r2SCAN calculations in the unnamed code gave the minimum optical phonon frequency, maximum zone-centre phonon frequency without LO shift and mean nearest-neighbour distance listed here for 9 crystals that contain selenium.

```
crystal	structure	min. optical phonon at Γ (cm⁻¹)	max. phonon at Γ, no LO shift (cm⁻¹)	mean nearest-neighbour distance (Å)
RbAgSe	half-Heusler	16.9	149.30	3.125
In2TeSe	P4/mmm	-41.0	134.74	3.025
CdGeSe2	P4/mmm	-123.7	153.91	2.824
GaCuTeSe	P4/mmm	-42.0	177.98	2.717
Cd3Se2S	P3m1	22.1	288.05	2.605
BaNa2SiSe4	I-42m	62.6	406.97	2.558
ZnCdSeS	R3m	46.9	276.82	2.457
Zn3TeSeS	P3m1	31.6	325.74	2.441
Ga2Se3	Imm2	52.2	280.09	2.381
```

The largest mean nearest-neighbour distance belongs to RbAgSe (3.125 Å), the smallest to Ga2Se3 (2.381 Å). Broadly, mean nearest-neighbour distance and maximum zone-centre phonon frequency without LO shift run opposite, so a larger mean nearest-neighbour distance usually means a lower maximum zone-centre phonon frequency without LO shift. The trend fails for BaNa2SiSe4 against Ga2Se3. With the larger mean nearest-neighbour distance (2.558 Å against 2.381 Å), BaNa2SiSe4 has the higher maximum zone-centre phonon frequency without LO shift (406.97 cm⁻¹ against 280.09 cm⁻¹).

Imaginary phonon frequencies appear in the table with a negative sign. Where they occur, the structure is not stable in this form. These calculations do not show whether all of these crystals can be made. Some exist only on paper.